**Computed effective hole mass, band gap and effective electron mass for a set of crystals of space group P3m1**

Using VASP 6.6.1 at the TPSS level, we calculated the effective hole mass, band gap and effective electron mass of 6 crystals of space group P3m1. The results are tabulated below. Structural relaxation was carried out separately, using PBE, before the properties were calculated. Note on the mean atomic mass: it follows from the composition and is not an output of the calculations. Calculations of this kind do not show whether all of these crystals can be made, and some of them exist only on paper.

```
crystal,hole mass (mₑ),mean atomic mass (u),band gap (eV),electron mass (mₑ)
Al3GaB2N6,0.757,21,2.375,0.429
Al3InB2N6,0.793,25,0.892,0.478
Si5SnC6,0.599,28,0.689,0.442
Zn2TeSe,0.234,84,0.625,0.100
TiCdSbN,0.984,74,0.502,0.446
Cd3Te2Se,0.162,112,0.453,0.064
```

Sorting the table by band gap shows the mean atomic mass generally decreasing, with some exceptions. The tendency does not hold for Zn2TeSe and TiCdSbN. The band gap is 0.625 eV for Zn2TeSe and 0.502 eV for TiCdSbN, while the mean atomic mass is 84 u and 74 u respectively, so the mean atomic mass of Zn2TeSe is higher.